I calculated the work function and density of states near the Fermi level of 11 films with (100) faces that contain arsenic with PBE in SIESTA, and the table below lists the results. The geometries come from an earlier relaxation with PBEsol.

| crystal | crystal structure | film | work function (eV) | DOS within 0.2 eV of the Fermi level (states/eV per atom) |
|---|---|---|---|---|
| MnAs(100) | Pnma | 10.8 Å | 4.7 | 0.50 |
| NiAs2(100) | Pnnm | 7.1 Å | 4.7 | 0.48 |
| WAs2(100) | C2/m | 15.8 Å | 4.5 | 0.55 |
| TaNbAsP(100) | Imm2 | 8.4 Å | 4.5 | 0.62 |
| YCuAs2(100) | P4/nmm | 7.7 Å | 3.9 | 0.32 |
| SrRu2As2(100) | I4/mmm | 8.3 Å | 3.6 | 0.83 |
| BaPd2As2(100) | I4/mmm | 8.9 Å | 3.4 | 0.39 |
| LiMnAs(100) | P4/nmm | 7.6 Å | 3.1 | 0.50 |
| BaAg2As2(100) | I4/mmm | 9.0 Å | 3.1 | 0.22 |
| CsZr2As2(100) | I4/mmm | 4.5 Å | 2.4 | 1.25 |
| CsFe2SiAs(100) | I4mm | 5.5 Å | 2.2 | 0.44 |

The density of states near the Fermi level and the work function appear unrelated here.